Crystals of space group Pn-3m compared by volume per atom and density

For 9 crystals of space group Pn-3m, the table gives volume per atom and density. The values come from LDA calculations that I run in CP2K 2026.2. I include the mean atomic mass for comparison, but it comes straight from the formula, not from the calculations.

| crystal | mean atomic mass (u) | volume per atom (Å³) | density (g/cm³) |
|---|---|---|---|
| Mg3P2 | 26.97 | 21.43 | 2.090 |
| Mg3Sb2 | 63.29 | 28.73 | 3.658 |
| Cd3P2 | 79.84 | 22.90 | 5.790 |
| Zn3Sb2 | 87.93 | 23.72 | 6.155 |
| Cu2O | 47.70 | 12.38 | 6.398 |
| Cd3Sb2 | 116.15 | 29.61 | 6.513 |
| Sn3Bi2 | 154.82 | 36.35 | 7.072 |
| Hg3Sb2 | 169.06 | 30.13 | 9.318 |
| Hg3Bi2 | 203.95 | 32.47 | 10.429 |

- I see a tendency for the mean atomic mass to be higher in crystals whose density is higher.
- Against this tendency, Cu2O has a higher density than Cd3P2 (6.398 g/cm³ against 5.790 g/cm³) and yet a lower mean atomic mass (47.70 u against 79.84 u).
- Even with its heavier atoms, Cd3P2 has the lower density. Each atom takes up 22.90 Å³, compared with 12.38 Å³ in Cu2O, and that settles it.